Calculated density, effective hole mass and formation energy for crystals of space group R3m

This file holds density, effective hole mass and formation energy for 10 crystals of space group R3m. The values come from PBEsol calculations run in VASP 6.6.1.

| crystal | density (g/cm³) | hole mass (mₑ) | formation energy (eV/atom) |
|---|---|---|---|
| GaAlSb2 | 4.88 | 0.078 | -0.113 |
| Ga4InAs3P2 | 4.98 | 0.101 | -0.300 |
| Si4Ge | 2.99 | 0.190 | 0.008 |
| Mg2SbCl | 3.38 | 0.218 | -0.661 |
| Mg2Cd3Te5 | 5.02 | 0.248 | -0.554 |
| LaInTeO | 6.46 | 0.393 | -1.730 |
| Y2ScInN4 | 6.25 | 0.423 | -1.397 |
| LiSbSeO | 5.49 | 0.569 | -0.928 |
| YAl2InN4 | 5.98 | 0.651 | -0.922 |
| Cs2SI3Br3 | 4.65 | 0.913 | -0.939 |

LaInTeO has the highest density in the table, 6.46 g/cm³. Si4Ge has the lowest density, 2.99 g/cm³. The table shows a trend. Where the density is higher, the formation energy is mostly lower. The trend does not hold for Mg2Cd3Te5 and Cs2SI3Br3. Density: 5.02 g/cm³ for Mg2Cd3Te5, 4.65 g/cm³ for Cs2SI3Br3. Formation energy: -0.554 eV/atom for Mg2Cd3Te5, -0.939 eV/atom for Cs2SI3Br3. So Mg2Cd3Te5 has the higher density, but its formation energy is higher. GaAlSb2 and Mg2SbCl are another exception. GaAlSb2 has the higher density (4.88 g/cm³ against 3.38 g/cm³), but its formation energy is higher: -0.113 eV/atom against -0.661 eV/atom. For the 4 crystals that contain indium, the density averages 5.92 g/cm³. For the remaining crystals it averages 4.40 g/cm³.